### Effective hole mass, maximum zone-centre phonon frequency without LO shift and minimum direct gap, crystals of three elements

The effective hole mass, maximum zone-centre phonon frequency without LO shift and minimum direct gap of 10 crystals of three elements were calculated with r2SCAN, using the unnamed plane-wave code, and are given in the table. The mean atomic mass is fixed by the formula and is not a result of the runs.

| crystal | structure | hole mass (mₑ) | mean atomic mass (u) | max. phonon at Γ, no LO shift (cm⁻¹) | minimum direct gap (eV) |
|---|---|---|---|---|---|
| HgPbTe2 | R3m | 0.461 | 166 | 130 | 0.73 |
| Na4HgAs2 | R-3m | 0.678 | 63 | 232 | 1.11 |
| K2Na3Cl5 | I4/mmm | 2.356 | 32 | 238 | 5.64 |
| VFeBi | half-Heusler | 1.064 | 105 | 252 | 1.21 |
| AlAuS2 | I-42d | 0.765 | 72 | 445 | 1.27 |
| LiBS2 | I-42d | 0.495 | 20 | 685 | 2.82 |
| SrCaO4 | I422 | 1.191 | 32 | 876 | 3.67 |
| Si4SnC5 | P3m1 | 0.600 | 29 | 937 | 2.61 |
| HfSi5N8 | R-3m | 0.624 | 31 | 958 | 2.45 |
| LiH2N | I-4 | 4.126 | 6 | 3508 | 4.08 |

On the whole, mean atomic mass runs against minimum direct gap: the larger the minimum direct gap, the lower the mean atomic mass, with exceptions. One exception: the minimum direct gap of K2Na3Cl5 is larger than that of LiBS2, 5.64 eV against 2.82 eV, yet its mean atomic mass, 32 u, is higher than 20 u.